## Crystals of space group R3m: calculated bulk modulus and elastic constant C13

The table below lists the bulk modulus and elastic constant C13 of 19 crystals of space group R3m, all calculated with PET-MAD-S 1.6 in UPET.

```json
[
  {"crystal": "Si6GeSn3", "bulk modulus (GPa)": 67, "C13 (GPa)": 35},
  {"crystal": "In4P3N", "bulk modulus (GPa)": 75, "C13 (GPa)": 43},
  {"crystal": "NbRe3Te4S4", "bulk modulus (GPa)": 63, "C13 (GPa)": 36},
  {"crystal": "Pt4Te3SeS4", "bulk modulus (GPa)": 47, "C13 (GPa)": 29},
  {"crystal": "Si6GeC3", "bulk modulus (GPa)": 124, "C13 (GPa)": 74},
  {"crystal": "MgHgS2", "bulk modulus (GPa)": 56, "C13 (GPa)": 39},
  {"crystal": "AlGa3TlP5", "bulk modulus (GPa)": 74, "C13 (GPa)": 38},
  {"crystal": "GeSn5C4", "bulk modulus (GPa)": 106, "C13 (GPa)": 59},
  {"crystal": "VInC2", "bulk modulus (GPa)": 145, "C13 (GPa)": 94},
  {"crystal": "Si6GePb3", "bulk modulus (GPa)": 60, "C13 (GPa)": 36},
  {"crystal": "Zr2Rh2BiSb", "bulk modulus (GPa)": 136, "C13 (GPa)": 101},
  {"crystal": "Zn5Cd2Se7", "bulk modulus (GPa)": 56, "C13 (GPa)": 35},
  {"crystal": "Al3Ga4InSb8", "bulk modulus (GPa)": 48, "C13 (GPa)": 25},
  {"crystal": "Ge9C", "bulk modulus (GPa)": 74, "C13 (GPa)": 34},
  {"crystal": "Sn4SeS7", "bulk modulus (GPa)": 46, "C13 (GPa)": 22},
  {"crystal": "Mg3Hg2SeS4", "bulk modulus (GPa)": 54, "C13 (GPa)": 40},
  {"crystal": "HfTi3As3C", "bulk modulus (GPa)": 145, "C13 (GPa)": 112},
  {"crystal": "Be3Cd4Te6Se", "bulk modulus (GPa)": 45, "C13 (GPa)": 29},
  {"crystal": "Al2Ga2InSb5", "bulk modulus (GPa)": 48, "C13 (GPa)": 26}
]
```

- The mean bulk modulus is 119 GPa among the 5 crystals that contain carbon and 62 GPa among those that do not.
- The bulk modulus and the elastic constant C13 broadly rise together: a higher bulk modulus usually comes with a higher elastic constant C13.
- Ge9C and Mg3Hg2SeS4 go against this tendency: with a bulk modulus of 74 GPa, Ge9C exceeds Mg3Hg2SeS4 (54 GPa) in this respect, yet its elastic constant C13, 34 GPa, is lower than that of Mg3Hg2SeS4, 40 GPa.